The following table gives calculated values for the elastic constant C13, density and elastic constant C11 of 18 crystals that contain tantalum. The calculations were carried out in UPET 0.3.1 with PET-MAD-S 1.6.

```
crystal            C13 (GPa)  density (g/cm³)  C11 (GPa)
Ta3Pd2 (I4/mmm)       143.32             15.0     203.74
TaV6 (I4/mmm)         100.64              8.1     205.30
TaNb2P3 (I4/mmm)       96.58              7.7     249.26
TaNbP2 (P-6m2)        121.92              8.8     261.31
TaRu2 (P6_422)        158.93             13.8     299.66
TaIr2 (P6_422)        174.76             20.0     324.06
Zr2TaSi3C6 (P3m1)      93.80              5.6     333.95
Ta4Cu3 (P6/mmm)        83.98             14.3     343.34
TaW6 (I4/mmm)         144.57             18.8     377.16
Ta3VC2 (P3m1)         144.30             13.0     415.08
TaSi5C6 (P3m1)         81.66              5.0     426.22
TaMoC2 (P-6)          132.54             10.9     431.15
TiTaNbC3 (I4mm)        75.02              9.1     465.98
TaWC (P3m1)           203.85             15.9     473.52
TaW2N3 (P-6m2)        201.72             15.8     496.57
TaW2N3 (R32)          203.34             15.8     509.50
Ta2WCN2 (P-6m2)       122.04             15.0     513.62
TiTa2Nb3N6 (P3m1)      89.25             10.0     532.10
```

The table suggests a connection between elastic constant C13 and density. Crystals with a higher elastic constant C13 usually show a higher density as well. The tendency does not hold for every pair. Compare TaNbP2 and Ta4Cu3: TaNbP2 has the higher elastic constant C13 (121.92 GPa against 83.98 GPa), while its density is lower (8.8 g/cm³ against 14.3 g/cm³). One more exception can be observed. Here Zr2TaSi3C6 shows a higher elastic constant C13 than TiTaNbC3, with 93.80 GPa against 75.02 GPa, while the density of Zr2TaSi3C6 (5.6 g/cm³) is lower than that of TiTaNbC3 (9.1 g/cm³). The 5 crystals that contain tungsten have a mean elastic constant C13 of 175.10 GPa, while the others have a mean of 115.13 GPa. For TaNbP2 the elastic constant C13 is 121.92 GPa and for Ta2WCN2 it is 122.04 GPa, almost the same value. The density, on the other hand, is 8.8 g/cm³ for TaNbP2 and 15.0 g/cm³ for Ta2WCN2. Among these crystals, the elastic constant C13 is highest for TaWC and lowest for TiTaNbC3, with values of 203.85 GPa and 75.02 GPa respectively. Not every crystal in this list is known to be makeable. Calculations of this kind cannot decide that, and some of these crystals exist only on paper.